Calculated formation energy, mean nearest-neighbour distance and density of states near the Fermi level of crystals of space group Imm2

The table lists the formation energy, mean nearest-neighbour distance and density of states near the Fermi level of 11 crystals of space group Imm2, as calculated at the PBE level with CP2K. The column for the mean atomic mass is given by the formula and does not depend on the calculations.

| crystal | formation energy (eV/atom) | mean nearest-neighbour distance (Å) | mean atomic mass (u) | DOS within 0.2 eV of the Fermi level (states/eV per atom) |
|---|---|---|---|---|
| CaRu2PbO6 | -1.365 | 2.095 | 54.54 | 0.6 |
| SrRu2PbO6 | -1.369 | 2.121 | 59.30 | 0.5 |
| ZrNbCrN3 | -1.106 | 2.153 | 46.36 | 0.5 |
| TiTaN2 | -1.363 | 2.171 | 64.21 | 0.6 |
| ZrHfNb2WN5 | -1.168 | 2.185 | 70.94 | 0.3 |
| HfSi2Ge2C | 0.123 | 2.194 | 65.32 | 0.3 |
| Ta2CN | -0.824 | 2.227 | 96.98 | 0.5 |
| Si4Ge3Sn3 | 0.131 | 2.518 | 68.64 | 0.1 |
| CaAl2Ga2 | -0.291 | 2.717 | 46.70 | 0.3 |
| BaAl2Ga2 | -0.360 | 2.848 | 66.15 | 0.3 |
| Ca2MgZnPd | -0.433 | 2.865 | 55.25 | 0.6 |

Crystals with a higher formation energy tend to have a larger mean nearest-neighbour distance as well. Not every pair fits. For HfSi2Ge2C the formation energy is 0.123 eV/atom and the mean nearest-neighbour distance is 2.194 Å. For Ca2MgZnPd they are -0.433 eV/atom and 2.865 Å. The mean nearest-neighbour distance of HfSi2Ge2C is smaller, although its formation energy is higher. A further exception is observed for Si4Ge3Sn3 and BaAl2Ga2: the formation energy of Si4Ge3Sn3 is higher (0.131 eV/atom against -0.360 eV/atom), but its mean nearest-neighbour distance is smaller than that of BaAl2Ga2 (2.518 Å against 2.848 Å). The mean nearest-neighbour distance ranges from 2.095 Å for CaRu2PbO6 to 2.865 Å for Ca2MgZnPd.